Mean nearest-neighbour distance and density of states near the Fermi level of single layers that contain selenium

Below are the mean nearest-neighbour distance and density of states near the Fermi level for 8 single layers that contain selenium. All values were calculated with LDA using VASP.

\begin{tabular}{lrr}
\hline
crystal & mean nearest-neighbour distance (Å) & DOS within 0.2 eV of the Fermi level (states/eV per atom) \\
\hline
ZrNbTe2Se2 & 2.6604 & 0.533 \\
NbTeSe & 2.6359 & 1.032 \\
TiMoTe3Se & 2.5983 & 0.627 \\
WSnSe4 & 2.5431 & 0.461 \\
TiTaSnSe6 & 2.5150 & 0.210 \\
TiWSe4 & 2.5110 & 0.530 \\
HfMoSe10 & 2.5044 & 0.400 \\
TiSnSeS3 & 2.4568 & 0.191 \\
\hline
\end{tabular}

The density of states near the Fermi level ranges from 0.191 states/eV per atom for TiSnSeS3 to 1.032 states/eV per atom for NbTeSe. On the whole, the mean nearest-neighbour distance is larger where the density of states near the Fermi level is higher. Compare NbTeSe with ZrNbTe2Se2. The density of states near the Fermi level of NbTeSe is higher (1.032 states/eV per atom against 0.533 states/eV per atom), while its mean nearest-neighbour distance is smaller (2.6359 Å against 2.6604 Å). A mean density of states near the Fermi level of 0.731 states/eV per atom is found for the 3 crystals that contain tellurium, and one of 0.358 states/eV per atom for the others.